Results for crystals of four elements: band gap and effective electron mass

The band gap and effective electron mass of 9 crystals of four elements were computed in GPAW 26.7.0 at the LDA level and are listed here. Before these calculations, all structures had been relaxed with r2SCAN.

| crystal | structure | band gap (eV) | electron mass (mₑ) |
|---|---|---|---|
| Li4ZrTiO6 | C2 | 2.902 | 0.995 |
| KHf2BiO6 | I-42m | 2.300 | 0.468 |
| HfTiGe2O6 | Fm-3m | 1.628 | 0.272 |
| AlB2PN2 | I-4m2 | 1.058 | 0.345 |
| CdPbSeS | Pmm2 | 0.733 | 0.313 |
| Al8Sb6AsP | Amm2 | 0.675 | 0.143 |
| CsRbCd2Br6 | Fm-3m | 0.499 | 0.129 |
| AlIn2As2P | I-4m2 | 0.434 | 0.036 |
| Zn2AgBO4 | I-42m | 0.418 | 0.281 |

Li4ZrTiO6 has the largest band gap, 2.902 eV, while Zn2AgBO4 has the smallest, 0.418 eV. In most pairs, the crystal with the larger effective electron mass also has the larger band gap. Compare CdPbSeS with HfTiGe2O6: the effective electron mass is 0.313 mₑ against 0.272 mₑ, while the band gap is 0.733 eV against 1.628 eV, so CdPbSeS has the smaller band gap despite the larger effective electron mass. For the rest of the table the mean band gap is 0.680 eV, compared with 1.812 eV for the 4 crystals that contain oxygen.

Some of these crystals exist only on paper, and calculations of this kind do not show which can be made.